Minimum direct gaps of crystals that contain arsenic

For 18 crystals that contain arsenic, the minimum direct gaps were calculated with HSE06 in VASP and are given in the table. Before these calculations, each structure was relaxed with r2SCAN. The formula alone determines the mean atomic mass given in the table.

| crystal | mean atomic mass (u) | minimum direct gap (eV) |
|---|---|---|
| SrCd2As2 (P-3m1) | 92.46 | 0.87 |
| GaIn3As4 (P3m1) | 89.23 | 0.35 |
| AlGaIn4As6 (P3m1) | 83.79 | 0.61 |
| Ga4SbAs3 (Amm2) | 78.18 | 0.60 |
| Ga5SbAs4 (Imm2) | 77.01 | 0.96 |
| GaIn2AsP2 (P3m1) | 72.71 | 0.82 |
| Ga3AlAs4 (P3m1) | 66.98 | 1.48 |
| Al3InAs4 (P-43m) | 61.93 | 2.18 |
| Ga7As3P4 (R3m) | 59.77 | 1.84 |
| Al6Sb3As2P (Cm) | 59.00 | 1.37 |
| Ag3AsO4 (R3c) | 57.82 | 1.61 |
| Ga3AsP2 (P3m1) | 57.67 | 2.14 |
| Al7GaAs8 (P-4m2) | 53.62 | 2.11 |
| Ga6AsN5 (P31m) | 46.94 | 2.15 |
| Cd2As2O7 (C2/m) | 44.24 | 4.06 |
| Al5GaAs3P3 (P3m1) | 43.53 | 2.54 |
| Mg2AsN3 (Cmc2_1) | 27.59 | 4.23 |
| Al6AsN5 (P31m) | 25.57 | 4.01 |

The tendency is clear but not strict: a larger minimum direct gap usually means a lower mean atomic mass. SrCd2As2 and Ga4SbAs3 do not fit. The minimum direct gap is larger for SrCd2As2 (0.87 eV against 0.60 eV), while the mean atomic mass of SrCd2As2 is higher (92.46 u against 78.18 u).